**On the gap between filled and empty levels and maximum atomic spin moment of point defects in crystals that contain oxygen**

The table below lists the gap between filled and empty levels and maximum atomic spin moment of 14 point defects in crystals that contain oxygen, all calculated at the HSE06 level with the unnamed plane-wave code. The geometries used here are those obtained from an earlier relaxation with PBEsol.

| crystal | crystal structure | defect | gap between filled and empty levels (eV) | max. spin moment of an atom (μB) |
|---|---|---|---|---|
| HfTi3O8 | Cm | Bi-doped, cell of 36 atoms | 0.9 | 0.13 |
| Ti2SnO6 | C2 | H interstitial, cell of 37 atoms | 1.6 | 0.13 |
| ScGaIn2O6 | R3 | Cd-doped, cell of 40 atoms | 0.0 | 0.13 |
| AlGaO3 | R3c | Pb-doped, cell of 40 atoms | 1.0 | 0.15 |
| LaAlO3 | R-3c | Pb-doped, cell of 40 atoms | 0.8 | 0.20 |
| TiO2 | P4_2/mnm | O vacancy, −1% biaxial strain in the (001) plane, cell of 47 atoms | 0.0 | 0.28 |
| ZnO | wurtzite | N-doped, cell of 36 atoms | 0.0 | 0.43 |
| ZrO2 | P2_1/c | Sr-doped, cell of 24 atoms | 1.3 | 0.58 |
| ZrHf3O8 | Pmm2 | Hf vacancy (site 2 of 2), cell of 23 atoms | 0.8 | 0.74 |
| ZnCdO2 | Pmn2_1 | Cu-doped, cell of 32 atoms | 1.5 | 0.76 |
| GeO2 | rutile | 25% Fe | 1.8 | 1.76 |
| NiO | R-3m | Mn-doped, cell of 28 atoms | 3.4 | 4.29 |
| Eu3Sb5O12 | I-43m | O interstitial, cell of 41 atoms | 1.8 | 5.89 |
| Gd2O3 | Ia-3 | Y-doped, cell of 40 atoms | 5.1 | 6.87 |

In most cases, the crystal with the larger gap between filled and empty levels of a given pair is also the one with the larger maximum atomic spin moment. Compare the H interstitial in Ti2SnO6 with the Hf vacancy in ZrHf3O8. With 1.6 eV against 0.8 eV, the H interstitial in Ti2SnO6 has a larger gap between filled and empty levels, yet its maximum atomic spin moment of 0.13 μB is smaller than the 0.74 μB of the Hf vacancy in ZrHf3O8.